# Calculated elastic constant C13 and Young's modulus for crystals of space group P4mm

Listed here are 15 crystals of space group P4mm with their elastic constant C13 and Young's modulus. These are calculated values, obtained with PBEsol in VASP 6.6.1, not measurements.

```
crystal	C13 (GPa)	Young's modulus (GPa)
BaTaNO2	94.62	242.4
TaAl3Ru2	141.53	277.1
GaCoAgAu	135.06	114.3
Pt2SiGe	133.60	185.4
MnAl2Mo3	154.41	255.1
TiAlCoCu	136.47	184.6
CaTaNO2	110.14	159.0
SrMg2N2	39.55	80.6
TiSnPb2O6	84.57	142.2
BaPd2SbP	40.59	78.9
SrTaNO2	107.02	229.9
BaTiS3	46.35	94.5
ScAl2InN4	136.10	344.5
Cu2Ag2TeSe	73.13	36.7
NiPdSiGe	127.14	120.4
```

As a rule, crystals with a higher Young's modulus also have a higher elastic constant C13, though the tendency is not strict. One exception is BaTaNO2. Its Young's modulus is higher than that of GaCoAgAu (242.4 GPa against 114.3 GPa), yet its elastic constant C13 is lower (94.62 GPa against 135.06 GPa). The Young's modulus rises at every step along CaTaNO2 159.0 GPa, SrTaNO2 229.9 GPa, BaTaNO2 242.4 GPa. In this series one element is replaced by the next one down its group, and nothing else changes.